**Crystals that contain oxygen: band gap, volume per atom and effective electron mass**

This table contains band gap, volume per atom and effective electron mass of 13 crystals that contain oxygen. The values come from PBE calculations run in CP2K 2026.2.

<table>
<tr><th>crystal</th><th>band gap (eV)</th><th>volume per atom (Å³)</th><th>electron mass (mₑ)</th></tr>
<tr><td>Zr2Si3O10 (Imm2)</td><td>5.12</td><td>27.9</td><td>0.9</td></tr>
<tr><td>Hf2SiGeO8 (C2)</td><td>4.60</td><td>23.8</td><td>0.7</td></tr>
<tr><td>ZrHfO4 (Pmmn)</td><td>4.28</td><td>11.4</td><td>1.0</td></tr>
<tr><td>Zr3HfO8 (C2/c)</td><td>4.18</td><td>11.4</td><td>0.9</td></tr>
<tr><td>La4Y2O9 (C2/m)</td><td>3.87</td><td>15.8</td><td>1.1</td></tr>
<tr><td>BaCaHf2O6 (I4mm)</td><td>3.68</td><td>14.4</td><td>0.6</td></tr>
<tr><td>Ca2WSeO8 (I-4)</td><td>3.43</td><td>13.3</td><td>1.4</td></tr>
<tr><td>LaLuAl2O6 (P-3m1)</td><td>3.19</td><td>12.7</td><td>0.4</td></tr>
<tr><td>Sr2Br2O (Cmmm)</td><td>3.18</td><td>27.6</td><td>0.3</td></tr>
<tr><td>GeO2 (P3_221)</td><td>3.10</td><td>14.2</td><td>0.4</td></tr>
<tr><td>ZrSnPb2O6 (I4/m)</td><td>2.20</td><td>14.4</td><td>0.3</td></tr>
<tr><td>LaV2InO8 (I-4m2)</td><td>2.08</td><td>14.2</td><td>1.5</td></tr>
<tr><td>CsAgO (Cmcm)</td><td>1.45</td><td>31.9</td><td>1.1</td></tr>
</table>

The volume per atom of Zr2Si3O10 (27.9 Å³) is close to that of Sr2Br2O (27.6 Å³), while their effective electron masses are 0.9 mₑ and 0.3 mₑ. Sorting the entries by volume per atom does not produce any clear trend in effective electron mass.

With PBE, calculated band gaps usually come out smaller than the measured values.